Table of crystals of space group P-3m1: density, volume per atom and formation energy

With PBE+D3(BJ) in VASP 6.6.1, the density, volume per atom and formation energy were calculated for 9 crystals of space group P-3m1. The results are listed in the table. No calculation gives the mean atomic mass. It is read from the formula.

```
crystal    density (g/cm³)  mean atomic mass (u)  volume per atom (Å³)  formation energy (eV/atom)
TiSn3S8                4.3                  55.0                21.494                      -0.723
NbMoS4                 4.9                  52.8                17.937                      -1.069
Ga2CdSiO6              5.4                  37.6                11.521                      -1.677
InB2As3                5.8                  60.2                17.294                       0.260
Ti2TeSe3               5.9                  76.7                21.539                      -1.009
Ga2CdSnO6              6.2                  46.7                12.447                      -1.568
Cd3SeS2                6.4                  80.1                20.873                      -0.572
Zr2Te3Se               6.4                 107.4                27.987                      -0.874
NbSnTe4                7.3                 120.3                27.552                      -0.210
```

Of all entries, the density of NbSnTe4 is highest (7.3 g/cm³). That of TiSn3S8 is lowest (4.3 g/cm³). Crystals with a higher mean atomic mass mostly have a higher density as well. This is a tendency, not a strict rule. Against this tendency, the density of TiSn3S8 (4.3 g/cm³) is lower than that of Ga2CdSiO6 (5.4 g/cm³), although TiSn3S8 has a higher mean atomic mass (55.0 u against 37.6 u). In TiSn3S8, the atoms are heavier on average than in Ga2CdSiO6. They also take up more room, with 21.494 Å³ per atom against 11.521 Å³. Because density is mean atomic mass divided by volume per atom, this larger volume makes TiSn3S8 the less dense of the two. The crystals that contain tellurium number 3. A mean density of 6.5 g/cm³ is found for them, against 5.5 g/cm³ for the rest.